Computed work function, mean nearest-neighbour distance and surface energy across films with (001) faces

None of the values below were measured. The work function, mean nearest-neighbour distance and surface energy of these 8 films with (001) faces were calculated with PBEsol in GPAW 26.7.0.

| crystal | crystal structure | film | work function (eV) | mean nearest-neighbour distance (Å) | surface energy (J/m²) |
|---|---|---|---|---|---|
| Ta(001) | Pm-3n | 5.9 Å | 3.67 | 2.6019 | 2.99 |
| W3Si5Ge(001) | C2 | 13.3 Å | 4.39 | 2.5007 | 2.18 |
| NiPdGe(001) | P4/nmm | 6.2 Å | 4.49 | 2.4683 | 1.27 |
| Cu(001) | fcc | 8.9 Å | 4.63 | 2.5004 | 1.77 |
| Al2GaAs3(001) | Immm | 5.6 Å | 4.70 | 2.5945 | 1.07 |
| PdSeS(001) | P2_1/c | 8.5 Å | 4.86 | 2.2737 | 0.62 |
| CoAs2(001) | P2_1/c | 8.0 Å | 4.97 | 2.2602 | 1.17 |
| YB12(001) | Fm-3m | 11.2 Å | 5.35 | 1.7611 | 3.89 |

- Looking at mean nearest-neighbour distance alone, Ta(001) leads with 2.6019 Å, and YB12(001) trails with 1.7611 Å.
- By and large, the larger the work function, the smaller the mean nearest-neighbour distance.
- The tendency has exceptions, among them Al2GaAs3(001) and NiPdGe(001). Although the work function of Al2GaAs3(001) is larger, at 4.70 eV against 4.49 eV, its mean nearest-neighbour distance is larger: 2.5945 Å against 2.4683 Å.